**Minimum direct gaps of crystals of space group Pm**

We calculated the minimum direct gaps of 7 crystals of space group Pm with LDA, using VASP, and list them in the table. The geometries were taken from an earlier relaxation with r2SCAN, a method different from the one used here. The mean atomic mass in the table is not a result of the calculations but follows directly from the formula.

```
crystal     minimum direct gap (eV)  mean atomic mass (u)
Si7Ge                          0.31                  33.7
TaNbV2O10                      1.86                  38.3
Ba2SrTi3O9                     2.27                  43.3
Zn3HgS4                        0.93                  65.6
CsNaGe2Br6                     2.91                  78.1
CsKGe2Br6                      3.05                  79.7
CsRbGe2Br6                     3.14                  84.3
```

On the whole, the minimum direct gap is larger where the mean atomic mass is higher, although the rule is not strict. Not every pair fits, however. Compared with TaNbV2O10, Zn3HgS4 has the higher mean atomic mass, 65.6 u against 38.3 u, and still its minimum direct gap of 0.93 eV is smaller than the 1.86 eV of TaNbV2O10.